The table below lists the maximum atomic spin moment and gap between filled and empty levels of 16 point defects in crystals that contain oxygen, calculated with r2SCAN in GPAW. These values were computed on structures that had already been relaxed with PBE.

<table>
<tr><th>crystal</th><th>crystal structure</th><th>defect</th><th>max. spin moment of an atom (μB)</th><th>gap between filled and empty levels (eV)</th></tr>
<tr><td>SiGe2PbO8</td><td>C2</td><td>12.5% N</td><td>0.358</td><td>1.914</td></tr>
<tr><td>Al2O3</td><td>R3m</td><td>8.33% N, −2% biaxial strain in the (0001) plane</td><td>0.267</td><td>1.221</td></tr>
<tr><td>AlIn3O6</td><td>R3</td><td>In vacancy (site 3 of 3), cell of 39 atoms</td><td>0.336</td><td>0.000</td></tr>
<tr><td>MgZnCdO3</td><td>Cmc2_1</td><td>16.7% N</td><td>0.295</td><td>0.000</td></tr>
<tr><td>Ga2CoO4</td><td>spinel</td><td>Li interstitial, cell of 29 atoms</td><td>2.549</td><td>0.000</td></tr>
<tr><td>Li16Nb2N8O</td><td>R-3</td><td>N vacancy (site 1 of 2), cell of 26 atoms</td><td>0.329</td><td>0.000</td></tr>
<tr><td>MgZnW2O8</td><td>P2</td><td>W vacancy (site 1 of 2), cell of 23 atoms</td><td>0.714</td><td>0.078</td></tr>
<tr><td>Al3GaO6</td><td>R3</td><td>Ge-doped, cell of 40 atoms</td><td>0.289</td><td>0.417</td></tr>
<tr><td>LaScNb2O8</td><td>I-4</td><td>Cu interstitial, cell of 25 atoms</td><td>0.465</td><td>0.474</td></tr>
<tr><td>Mg2As2O7</td><td>C2/m</td><td>14.3% P</td><td>0.349</td><td>0.057</td></tr>
<tr><td>HfTiPb2O6</td><td>Pmm2</td><td>8.33% Cl</td><td>0.701</td><td>0.019</td></tr>
<tr><td>ScNbPb2O6</td><td>Amm2</td><td>16.7% N</td><td>0.290</td><td>0.123</td></tr>
<tr><td>ZrHfTi2O8</td><td>Cmm2</td><td>Ti vacancy (site 1 of 2), cell of 23 atoms</td><td>0.402</td><td>0.000</td></tr>
<tr><td>CdSnO3</td><td>R-3</td><td>Sn vacancy, cell of 29 atoms</td><td>0.518</td><td>0.038</td></tr>
<tr><td>CeO2</td><td>fluorite</td><td>25% N</td><td>0.294</td><td>0.000</td></tr>
<tr><td>V2O5</td><td>Pnma</td><td>O vacancy (site 1 of 4), cell of 27 atoms</td><td>0.811</td><td>0.280</td></tr>
</table>

The Li interstitial in Ga2CoO4 has the largest maximum atomic spin moment in the table, 2.549 μB, and Al2O3 with 8.33% N the smallest, 0.267 μB. I don't see a clear connection between the gap between filled and empty levels and the maximum atomic spin moment in these results.